The table lists the maximum shift of a host atom and outward shift of the neighbours of 11 point defects in crystals that contain tantalum, calculated with r2SCAN in the unnamed plane-wave code.

| crystal | crystal structure | defect | max. shift of a host atom (Å) | mean outward shift of neighbours (Å) |
|---|---|---|---|---|
| K2TaNbO6 | P4/mmm | O vacancy (next to 2 Nb), cell of 39 atoms | 0.2 | 0.20 |
| TaSn2 | I4/mcm | Sn-on-Ta antisite, cell of 24 atoms | 0.2 | 0.13 |
| Ti3Ta3Al2C4 | P-3m1 | C vacancy (site 1 of 2), cell of 47 atoms | 0.1 | 0.05 |
| TaNbCN | Pmm2 | N vacancy, cell of 31 atoms | 0.0 | 0.03 |
| TaNb4Mo5 | P4/mmm | Ta-on-Mo antisite (site 3 of 3), cell of 40 atoms | 0.0 | 0.03 |
| Ba2TaAlO6 | P4/mmm | Ba vacancy, cell of 39 atoms | 0.1 | 0.03 |
| TiTaNb2C4 | P2/m | Nb-on-Ti antisite, cell of 32 atoms | 0.0 | 0.02 |
| TaNb3C3 | R3m | Ta vacancy, +1.5% biaxial strain in the (0001) plane, cell of 27 atoms | 0.1 | 0.01 |
| Ta5NbN6 | Pm | N vacancy (site 1 of 6), cell of 23 atoms | 0.1 | −0.01 |
| Zr5TaGe4 | P4/m | Zr vacancy (4-fold site), cell of 29 atoms | 0.2 | −0.03 |
| Ta3W2 | Fmmm | W vacancy, cell of 34 atoms | 0.1 | −0.03 |

The outward shift of the neighbours does not follow the maximum shift of a host atom in any clear way here.